The following table summarises the band gap, shear modulus and mean nearest-neighbour distance obtained so far for 9 crystals of four elements. Every value comes from a calculation with rVV10, run in the unnamed plane-wave code.

```
crystal,band gap (eV),shear modulus (GPa),mean nearest-neighbour distance (Å)
AlGa2B2N5 (Imm2),2.987,142.6,1.707
Pt2SeSO2 (Pm),0.321,44.5,2.275
WMoSe2S2 (P-6m2),0.769,34.9,2.504
WMoTeS3 (P2_1/m),0.518,31.2,2.488
Sc2GeSb2Te7 (P3m1),0.453,22.1,2.969
Bi5SbTe3Se3 (P3m1),0.000,20.7,3.069
NbFeTe2Se2 (P-6m2),0.000,12.6,2.656
WSnTeS3 (P2_1/m),0.000,9.1,2.537
TeH4CN2 (P2_1/c),2.791,3.2,1.201
```

The table suggests that a larger mean nearest-neighbour distance goes, more often than not, with a smaller band gap. This tendency does not hold everywhere. WMoSe2S2 has a larger mean nearest-neighbour distance than Pt2SeSO2 (2.504 Å against 2.275 Å), yet its band gap of 0.769 eV is larger than the 0.321 eV of Pt2SeSO2. If we group together the 4 crystals that contain selenium, their mean band gap comes to 0.273 eV, while the other crystals average 1.350 eV.